Each of the 7 crystals that contain oxygen below is given with its shear modulus, elastic constant C33 and density. These were calculated with MACE-MPA-0+D3(BJ) in MACE 0.3.16.

```
crystal	shear modulus (GPa)	C33 (GPa)	density (g/cm³)
Sr2ZrHfO6 (P4/m)	95	357.40	6.443
Zr3HfO8 (R-3m)	91	306.90	7.218
ZrO2 (P4_2/nmc)	52	314.13	5.916
ScAgPt3O8 (R3m)	30	173.13	8.853
LuBiS2O (P4/nmm)	23	79.17	7.490
Na2GaH4ClO4 (P4/nmm)	13	49.56	2.503
CsCdAs3O6 (R3)	6	73.67	4.200
```

The elastic constant C33 is highest for Sr2ZrHfO6 (357.40 GPa) and lowest for Na2GaH4ClO4 (49.56 GPa). Crystals with a higher elastic constant C33 mostly have a higher shear modulus too. ZrO2 and Zr3HfO8 go against this. The elastic constant C33 of ZrO2 is higher, 314.13 GPa against 306.90 GPa. Yet its shear modulus is lower, 52 GPa against 91 GPa. The table can be split by whether the crystals contain zirconium. The 3 that do have a mean elastic constant C33 of 326.14 GPa. The others have a mean of 93.88 GPa.